### Data: maximum atomic spin moment and gap between filled and empty levels of point defects in crystals that contain oxygen

Below are maximum atomic spin moment and gap between filled and empty levels for 12 point defects in crystals that contain oxygen. The values were computed with mBJ, using VASP 6.6.1. The crystal structures were relaxed beforehand with r2SCAN.

| crystal | crystal structure | defect | max. spin moment of an atom (μB) | gap between filled and empty levels (eV) |
|---|---|---|---|---|
| Li2TaSbO6 | R3 | Mo-doped, cell of 40 atoms | 0.840 | 0.00 |
| Mg2TiSiO6 | R3 | Mg-on-Ti antisite, cell of 40 atoms | 0.443 | 0.00 |
| KLaTi2O6 | P4/mmm | Hf-doped, cell of 40 atoms | 0.123 | 0.00 |
| WO3 | P4/nmm | 25% Fe | 1.177 | 0.00 |
| Sr2NiMoO6 | I4/m | 16.7% N | 1.137 | 0.17 |
| BaMoO4 | I4_1/a | Na-doped, cell of 24 atoms | 0.378 | 0.17 |
| Li3AlGa2O6 | C2/m | Ni-doped, cell of 48 atoms | 0.990 | 0.28 |
| Na4FeO4 | P-1 | 6.25% Mg | 3.992 | 1.50 |
| Si2GeSnO8 | P1 | Al-doped, cell of 24 atoms | 0.754 | 1.94 |
| LiCrO2 | R-3m | N-doped, cell of 28 atoms | 2.723 | 2.07 |
| ZrHfO4 | Pc | La-doped, cell of 24 atoms | 0.695 | 2.27 |
| SiO2 | P3_221 | N-doped, cell of 27 atoms | 0.608 | 4.72 |

The data show no clear dependence of maximum atomic spin moment on gap between filled and empty levels. Of the crystals listed, 3 contain silicon. Their mean gap between filled and empty levels is 2.22 eV, against 0.72 eV for the others.